Crystals that contain strontium and their calculated band gaps

For 8 crystals that contain strontium the table gives band gaps. The numbers were calculated with LDA, run in the unnamed code. The formula alone gives the mean atomic mass. It does not depend on the calculations.

<table>
<tr><th>crystal</th><th>structure</th><th>band gap (eV)</th><th>mean atomic mass (u)</th></tr>
<tr><td>SrZrO3</td><td>Imma</td><td>3.63</td><td>45.4</td></tr>
<tr><td>SrTiO3</td><td>I4/mcm</td><td>2.01</td><td>36.7</td></tr>
<tr><td>SrCu2Sb2</td><td>P4/nmm</td><td>0.00</td><td>91.6</td></tr>
<tr><td>SrPt4Ge12</td><td>Im-3</td><td>0.00</td><td>102.3</td></tr>
<tr><td>SrRu2As2</td><td>I4/mmm</td><td>0.00</td><td>87.9</td></tr>
<tr><td>SrZrO3</td><td>Pnma</td><td>3.78</td><td>45.4</td></tr>
<tr><td>SrSnO3</td><td>I4/mcm</td><td>2.17</td><td>50.9</td></tr>
<tr><td>Sr2TaNO3</td><td>Immm</td><td>0.48</td><td>59.7</td></tr>
</table>

Band gap and mean atomic mass roughly move against each other: where the band gap is larger, the mean atomic mass is mostly lower. The trend fails for SrZrO3 (Imma) and SrTiO3. SrZrO3 (Imma) leads in band gap, 3.63 eV to 2.01 eV, and yet its mean atomic mass of 45.4 u is higher than the 36.7 u of SrTiO3. Averaged over the 5 crystals that contain oxygen, the band gap is 2.41 eV, against 0.00 eV for the rest. Calculated with LDA, band gaps are usually smaller than what is measured.